### Computed work function, surface energy and density of states near the Fermi level for a set of films that contain tantalum

The table below lists the work function, surface energy and density of states near the Fermi level of 7 films that contain tantalum. All values were calculated with PBE in SIESTA.

```
crystal           crystal structure    film  work function (eV)  surface energy (J/m²)  DOS within 0.2 eV of the Fermi level (states/eV per atom)
ZrTaC2(110)                  P4/mmm   4.6 Å                 3.0                  1.737                                                      0.302
HfTa2C3(10-10)                P-3m1   8.3 Å                 4.1                  3.763                                                      0.347
TaFeN2(11-20)                 P-6m2   8.8 Å                 3.7                  1.745                                                      0.485
TaNbCN(11-20)                  P3m1   9.0 Å                 3.7                  2.832                                                      0.589
TiTaAl8(110)                   P2/m  10.2 Å                 3.9                  1.388                                                      0.666
TaW2(010)                      Fmmm   9.2 Å                 4.4                  3.145                                                      0.712
Ta2NbSi3Ge3(001)                 C2   6.7 Å                 4.1                  2.092                                                      0.775
```

The lowest density of states near the Fermi level in this set, 0.302 states/eV per atom, belongs to ZrTaC2(110), and the highest density of states near the Fermi level, 0.775 states/eV per atom, belongs to Ta2NbSi3Ge3(001). When the crystals are compared in pairs, the one with the larger work function usually also has the higher density of states near the Fermi level.

Not all crystals follow the trend, as HfTa2C3(10-10) and TaNbCN(11-20) show. The work function is larger for HfTa2C3(10-10) (4.1 eV versus 3.7 eV), but the density of states near the Fermi level of HfTa2C3(10-10), 0.347 states/eV per atom, is lower than that of TaNbCN(11-20), 0.589 states/eV per atom. The table can be split into the 3 crystals that contain carbon and the rest. The mean density of states near the Fermi level is 0.413 states/eV per atom for the first group and 0.659 states/eV per atom for the second.